Formation energies for a set of crystals of three elements

Below are 11 crystals of three elements with their formation energies. The values come from r2SCAN calculations run in VASP. Unlike the other columns, the mean atomic mass needs no calculation. The formula fixes it.

| crystal | structure | formation energy (eV/atom) | mean atomic mass (u) |
|---|---|---|---|
| Sr2AlO4 | I4/mmm | -2.9480 | 38 |
| SnSiO3 | R3m | -1.8891 | 39 |
| Rb2SnF6 | Fm-3m | -2.9664 | 45 |
| Hf2GeO6 | Immm | -2.8750 | 58 |
| HfTiN2 | P4/mmm | -1.9551 | 64 |
| Si5Sn2Pb | P-42m | 0.2204 | 73 |
| Co6NiIr | P-6m2 | -0.0139 | 76 |
| In2Cu3Ge | Amm2 | 0.1925 | 82 |
| AgTeSe2 | I4/mmm | 0.0100 | 98 |
| TaNbPd2 | Pccm | -0.3383 | 122 |
| InRu2Pb3 | Fmmm | 0.3132 | 156 |

Crystals with a higher mean atomic mass tend to have a higher formation energy as well. Not every crystal fits. TaNbPd2 has the higher mean atomic mass (122 u, against 73 u for Si5Sn2Pb) but the lower formation energy (-0.3383 eV/atom, against 0.2204 eV/atom). Hf2GeO6 and SnSiO3 form a further exception. For Hf2GeO6 the mean atomic mass is 58 u and for SnSiO3 it is 39 u, so Hf2GeO6 has the higher mean atomic mass. Even so, the formation energy of Hf2GeO6, -2.8750 eV/atom, is lower than that of SnSiO3, -1.8891 eV/atom. The formation energy is highest for InRu2Pb3, at 0.3132 eV/atom, and lowest for Rb2SnF6, at -2.9664 eV/atom.